This table holds band gap, ionisation energy and electron affinity for 7 films that contain tellurium, each obtained from r2SCAN calculations run in the unnamed code.

```json
[
  {"crystal": "SnPb4Te2S3(010)", "crystal structure": "I4mm", "film": "9.3 Å", "band gap (eV)": 0.6, "ionisation energy (eV)": 4.096, "electron affinity (eV)": 3.53},
  {"crystal": "MgZn2Cd2Te5(11-20)", "crystal structure": "R3m", "film": "6.7 Å", "band gap (eV)": 2.1, "ionisation energy (eV)": 5.573, "electron affinity (eV)": 3.42},
  {"crystal": "ZnHg2TeS2(100)", "crystal structure": "Imm2", "film": "8.6 Å", "band gap (eV)": 1.5, "ionisation energy (eV)": 5.752, "electron affinity (eV)": 4.27},
  {"crystal": "Mg2Zn2CdTe5(010)", "crystal structure": "Imm2", "film": "6.7 Å", "band gap (eV)": 2.2, "ionisation energy (eV)": 5.619, "electron affinity (eV)": 3.41},
  {"crystal": "CuBiTeO(100)", "crystal structure": "P4/nmm", "film": "8.0 Å", "band gap (eV)": 0.3, "ionisation energy (eV)": 3.903, "electron affinity (eV)": 3.63},
  {"crystal": "SrCaTe2(110)", "crystal structure": "P4/mmm", "film": "12.9 Å", "band gap (eV)": 2.2, "ionisation energy (eV)": 4.795, "electron affinity (eV)": 2.57},
  {"crystal": "Zn2CdTe3(100)", "crystal structure": "I-4m2", "film": "4.4 Å", "band gap (eV)": 2.4, "ionisation energy (eV)": 5.530, "electron affinity (eV)": 3.09}
]
```

The band gap ranges from 0.3 eV for CuBiTeO(100) to 2.4 eV for Zn2CdTe3(100). The band gap and the electron affinity tend to move in opposite directions across the table. Counterexample: ZnHg2TeS2(100), band gap 1.5 eV, electron affinity 4.27 eV, against SnPb4Te2S3(010), band gap 0.6 eV, electron affinity 3.53 eV. The band gap is larger for ZnHg2TeS2(100), the electron affinity larger. 3 entries contain cadmium. Their band gap averages 2.2 eV, compared with 1.2 eV for the others.